We calculated substitution energy, density of states near the Fermi level and change in volume per atom for 10 tantalum-doped crystals. The method was HSE06, and the program was the unnamed code.

```
crystal,crystal structure,defect,substitution energy (eV),DOS within 0.4 eV of the Fermi level (states/eV per atom),change in volume (%)
HfB2,P6/mmm,"Ta-doped, cell of 24 atoms",0.975,0.1,-1.2
Au5Sn,R32,"Ta-doped, cell of 24 atoms",0.724,0.3,0.0
Ti3AlC,Pm-3m,"Ta-doped, cell of 40 atoms",0.716,0.5,0.3
Sc2C,CdI2 type,"Ta-doped, cell of 27 atoms",0.332,0.6,-1.9
Zr5Si3,P6_3/mcm,"Ta-doped, cell of 32 atoms",0.260,0.4,-0.9
Ti3Au,Pm-3n,"Ta-doped, cell of 32 atoms",0.201,0.6,0.3
Ba2Nb5O9,P4/mmm,"Ta-doped, cell of 32 atoms",0.027,0.1,-0.1
TiIr3,Cu3Au type,"Ta-doped, cell of 32 atoms",-0.171,0.5,0.5
Ru,hcp,"Ta-doped, cell of 36 atoms",-0.977,0.6,1.0
Ir,fcc,"Ta-doped, cell of 27 atoms",-3.168,0.6,0.8
```

Where the change in volume per atom is larger, the substitution energy is usually lower. Ta-doped Ti3AlC and Ta-doped Ba2Nb5O9 go against the tendency. The change in volume per atom is larger for Ta-doped Ti3AlC, at 0.3 % against −0.1 %. Its substitution energy is still higher, at 0.716 eV against 0.027 eV. For the change in volume per atom, Ta-doped Sc2C marks the low end of the table and Ta-doped Ru the high end.